# Young's modulus, transverse speed of sound and formation energy of crystals of space group P4/mmm

For this table we took 15 crystals of space group P4/mmm and ran SevenNet-0 calculations in SevenNet to get their Young's modulus, transverse speed of sound and formation energy. The mean atomic mass column came from the formulas, not from the calculations.

| crystal | Young's modulus (GPa) | transverse speed of sound (km/s) | mean atomic mass (u) | formation energy (eV/atom) |
|---|---|---|---|---|
| Y2CoSn8 | 26.04 | 1.116 | 108 | -0.3747 |
| Mn5Ni4Pt | 79.32 | 1.766 | 70 | -0.1065 |
| ZnCuO2 | 61.88 | 1.776 | 40 | -0.8806 |
| NiSiGe | 63.72 | 1.925 | 53 | -0.3047 |
| Ni2Ru3 | 118.51 | 1.952 | 84 | 0.1313 |
| FeNiPt2 | 179.73 | 2.086 | 126 | -0.1639 |
| WSiGe | 134.56 | 2.134 | 95 | -0.1692 |
| YPbPS | 79.00 | 2.223 | 90 | -1.0489 |
| NbCo2Ru | 155.34 | 2.376 | 78 | -0.1114 |
| BaSnSO2 | 136.20 | 3.041 | 64 | -1.6352 |
| Al2FeRu | 180.79 | 3.205 | 53 | -0.5419 |
| TaNbC2 | 350.84 | 3.505 | 74 | -0.5903 |
| Sr2TiNbO6 | 204.55 | 3.879 | 41 | -2.9867 |
| TiCrN2 | 242.68 | 3.942 | 32 | -1.1281 |
| K2NbSbO6 | 262.37 | 4.694 | 39 | -2.0172 |

There was a rough trend the other way round: a higher transverse speed of sound tended to come with a lower formation energy. NbCo2Ru and ZnCuO2 were among the cases that broke the trend. With 2.376 km/s, NbCo2Ru had a transverse speed of sound that was higher than the 1.776 km/s of ZnCuO2, and still its formation energy of -0.1114 eV/atom was higher than the -0.8806 eV/atom of ZnCuO2. With almost equal transverse speeds of sound (3.879 km/s for Sr2TiNbO6, 3.942 km/s for TiCrN2), the two still differed clearly in formation energy, -2.9867 eV/atom against -1.1281 eV/atom.